# Volume per atom and density across crystals of space group Pm-3n

The volume per atom and density below were calculated for 20 crystals of space group Pm-3n with PBE, using the unnamed code. Mean atomic mass is fixed by the formula and is not a result of the calculations.

| crystal | mean atomic mass (u) | volume per atom (Å³) | density (g/cm³) |
|---|---|---|---|
| CdSe | 95.69 | 36.8 | 4.3 |
| I | 126.90 | 35.7 | 5.9 |
| TlBr3 | 111.02 | 29.2 | 6.3 |
| Te | 127.60 | 28.9 | 7.3 |
| LiCl | 21.20 | 26.0 | 1.4 |
| ZnS | 48.72 | 25.1 | 3.2 |
| Hf | 178.49 | 22.6 | 13.1 |
| Se | 78.97 | 20.8 | 6.3 |
| Li | 6.94 | 20.3 | 0.6 |
| Nb3Sn | 99.36 | 18.8 | 8.8 |
| Au | 196.97 | 18.6 | 17.6 |
| Ti | 47.87 | 17.5 | 4.5 |
| ZnO | 40.69 | 15.1 | 4.5 |
| TaSi3 | 66.30 | 15.0 | 7.3 |
| Os | 190.23 | 14.7 | 21.4 |
| P | 30.97 | 14.7 | 3.5 |
| W3B | 140.58 | 13.9 | 16.8 |
| Cr | 52.00 | 11.7 | 7.4 |
| Fe | 55.84 | 11.5 | 8.1 |
| B | 10.81 | 6.1 | 2.9 |

Crystals with a higher mean atomic mass mostly have a higher density as well. I and Fe are an exception. With 126.90 u against 55.84 u, I has the higher mean atomic mass, yet its density of 5.9 g/cm³ is lower than the 8.1 g/cm³ of Fe. I has the heavier atoms, yet it is less dense than Fe. Each atom occupies 35.7 Å³, against 11.5 Å³ in Fe, and that difference in volume decides the density.